The table lists the maximum atomic spin moment and formation energy of 12 crystals of space group Pna2_1, calculated with PBE+U in VASP 6.6.1.

```
crystal   max. spin moment of an atom (μB)  formation energy (eV/atom)
CoHgO2                                 2.6                      −0.907
RbNiGeO4                               2.1                      −1.667
CsNiAsO4                               1.8                      −1.755
CsCoGeO4                               3.0                      −1.841
RbMnGeO4                               3.9                      −2.029
RbVCoO4                                2.6                      −2.136
RbNiSiO4                               2.1                      −2.167
CsCoSiO4                               3.0                      −2.336
CsFePO4                                3.7                      −2.447
KFeSiO4                                4.3                      −2.509
RbFeSiO4                               4.2                      −2.512
CsFeSiO4                               4.2                      −2.522
```

KFeSiO4 has the largest maximum atomic spin moment in the table (4.3 μB), and CsNiAsO4 has the smallest maximum atomic spin moment (1.8 μB). In most cases the maximum atomic spin moment is smaller where the formation energy is higher. CsCoGeO4 deviates from this trend: its formation energy (−1.841 eV/atom) exceeds that of RbNiSiO4 (−2.167 eV/atom), yet its maximum atomic spin moment (3.0 μB) is larger than that of RbNiSiO4 (2.1 μB). The tendency is also broken by RbMnGeO4 relative to CsCoSiO4: formation energy of −2.029 eV/atom against −2.336 eV/atom, but maximum atomic spin moment of 3.9 μB against 3.0 μB, so the maximum atomic spin moment of RbMnGeO4 is larger despite its higher formation energy. Crystals that contain nickel (3 in total) show a mean maximum atomic spin moment of 2.0 μB, compared with 3.5 μB for the others.